Here are 8 sheets that contain sulfur. For each one the table gives the minimum direct gap and effective electron mass. These are calculated values, from LDA runs in GPAW. The geometries come from an earlier relaxation with rev-vdW-DF2.

```json
[
  {"crystal": "Pb4Te2SeS", "form": "single layer", "minimum direct gap (eV)": 0.42, "electron mass (mₑ)": 3.157},
  {"crystal": "MoS2", "form": "3 layers", "minimum direct gap (eV)": 1.68, "electron mass (mₑ)": 0.669},
  {"crystal": "ZnSnS2", "form": "single layer", "minimum direct gap (eV)": 1.81, "electron mass (mₑ)": 0.527},
  {"crystal": "Mo2SeS3", "form": "single layer", "minimum direct gap (eV)": 1.65, "electron mass (mₑ)": 0.527},
  {"crystal": "GeSnSeS", "form": "3 layers", "minimum direct gap (eV)": 1.02, "electron mass (mₑ)": 0.472},
  {"crystal": "Sn2SbS2I3", "form": "single layer", "minimum direct gap (eV)": 1.11, "electron mass (mₑ)": 0.311},
  {"crystal": "Ge4TeSeS2", "form": "2 layers", "minimum direct gap (eV)": 0.88, "electron mass (mₑ)": 0.188},
  {"crystal": "As4Te3S3", "form": "single layer", "minimum direct gap (eV)": 1.09, "electron mass (mₑ)": 0.129}
]
```

The minimum direct gap says little about the effective electron mass here. The two do not follow each other in any clear way. The largest minimum direct gap belongs to ZnSnS2, with 1.81 eV. The smallest minimum direct gap belongs to Pb4Te2SeS, with 0.42 eV.